The table lists change in volume per atom, density of states near the Fermi level and distance to the site's neighbours for 7 point defects in crystals that contain aluminium. All values were calculated with HSE06 in the unnamed code.

| crystal | crystal structure | defect | change in volume (%) | DOS within 0.4 eV of the Fermi level (states/eV per atom) | mean distance to neighbours (Å) |
|---|---|---|---|---|---|
| Nb2Al3Cu | P6_3/mmc | 25% Pd | 0.84 | 0.261 | 2.5120 |
| Al5Mo | P6_322 | 12.5% Mn | -0.85 | 0.173 | 2.7361 |
| Ti3AlC | Pm-3m | Ta-doped, cell of 40 atoms | 0.34 | 0.459 | 2.1352 |
| Nb2AlC | P6_3/mmc | 12.5% Cd | 1.14 | 0.311 | 3.0109 |
| Al2Cu | I4/mcm | 25% Sb | 10.49 | 0.267 | 3.0418 |
| Al | I4/mmm | 1.56% Ru | -1.00 | 0.328 | 2.7488 |
| La2MgZn3Al4 | P-4m2 | Ga-doped, cell of 30 atoms | -0.05 | 0.273 | 2.6107 |

The highest density of states near the Fermi level in the table belongs to Ta-doped Ti3AlC. The lowest belongs to Al5Mo with 12.5% Mn. Is density of states near the Fermi level related to distance to the site's neighbours in this table? Not in any clear way.